The table below lists the electronic permittivity, mean nearest-neighbour distance, longitudinal speed of sound and elastic constant C44 of 7 crystals of space group P-3m1, all calculated with PBE in Quantum ESPRESSO.

```
crystal,electronic relative permittivity,mean nearest-neighbour distance (Å),longitudinal speed of sound (km/s),C44 (GPa)
Li2HfN2,6.938,2.11,6.351,107.7
Li2ZrN2,7.611,2.12,8.095,103.8
Sc2GaN3,9.659,2.21,8.149,86.0
Y2O3,4.415,2.28,6.017,77.1
La2O3,4.740,2.45,5.005,56.5
CsTlBr2,3.277,3.49,2.069,7.5
CsTlI2,3.674,3.68,1.880,7.2
```

The order by elastic constant C44 is a perfect mirror image of the order by mean nearest-neighbour distance. Li2HfN2 has the highest elastic constant C44 in the table, 107.7 GPa, and CsTlI2 the lowest elastic constant C44, 7.2 GPa. The 3 crystals that contain nitrogen have a mean elastic constant C44 of 99.2 GPa, against 37.1 GPa for the rest.